## Ionisation energy, electron affinity and band gap of single layers

Each row is one of 13 single layers. The columns give the ionisation energy, electron affinity and band gap. These are calculated values, obtained with PBE0@PBE in GPAW. Before these calculations, all structures had been relaxed with PBE+D3(BJ).

\begin{tabular}{lrrr}
\hline
crystal & ionisation energy (eV) & electron affinity (eV) & band gap (eV) \\
\hline
Ge2AsP & 6.039 & 3.20 & 2.8 \\
Sb2S3 & 6.069 & 3.63 & 2.4 \\
Bi3SbTe6 & 5.791 & 3.83 & 2.0 \\
SnSe2 & 6.807 & 4.73 & 2.1 \\
SbAsTe2S & 5.326 & 3.59 & 1.7 \\
CdCl2 & 9.347 & 3.32 & 6.0 \\
ZrHfSe4 & 6.262 & 4.43 & 1.8 \\
PtO2 & 8.616 & 4.63 & 4.0 \\
IO3 & 9.620 & 5.48 & 4.1 \\
Zr2HfSe6 & 6.280 & 4.37 & 1.9 \\
InSe & 6.818 & 3.81 & 3.0 \\
BiSbBr6 & 7.650 & 3.64 & 4.0 \\
Hf2Se3S & 6.409 & 4.41 & 2.0 \\
\hline
\end{tabular}

- Sorting by ionisation energy roughly sorts by band gap too. Crystals with a higher ionisation energy mostly have a larger band gap.
- The trend does not hold for Hf2Se3S and Ge2AsP. Ionisation energy: 6.409 eV for Hf2Se3S, 6.039 eV for Ge2AsP. Band gap: 2.0 eV for Hf2Se3S, 2.8 eV for Ge2AsP. So Hf2Se3S has the higher ionisation energy, but its band gap is smaller.
- Likewise, ZrHfSe4 has a higher ionisation energy than Bi3SbTe6, 6.262 eV against 5.791 eV, but a smaller band gap, 1.8 eV against 2.0 eV.
- Mean band gap: 1.9 eV for the 3 crystals that contain hafnium, 3.2 eV for the others.